Here are density of states near the Fermi level and net spin moment per atom for 11 crystals that contain oxygen. The calculations used optB86b-vdW and were carried out in VASP. Geometries were taken from a PBEsol relaxation done beforehand.

```
crystal	DOS within 0.2 eV of the Fermi level (states/eV per atom)	net moment per atom (μB)
Sr2NbRuO6 (I4/m)	0.3	0.099
La2NiO4 (I4/mmm)	0.4	0.104
LaVO3 (cubic perovskite)	0.6	0.119
Sr2HfRuO6 (I4/m)	0.3	0.200
Sr2RuSnO6 (I4/m)	0.5	0.200
NaNiO2 (R-3m)	0.5	0.250
SrCaRu2O6 (I-42m)	0.6	0.321
NbVO4 (P-4m2)	0.3	0.329
Sr3Fe2O5 (Immm)	0.5	0.496
LaFeO3 (cubic perovskite)	0.5	0.507
Y2MnCoO6 (P-6m2)	0.4	0.556
```

The net spin moment per atom ranges from 0.099 μB for Sr2NbRuO6 to 0.556 μB for Y2MnCoO6. In this table, net spin moment per atom and density of states near the Fermi level show no clear relation.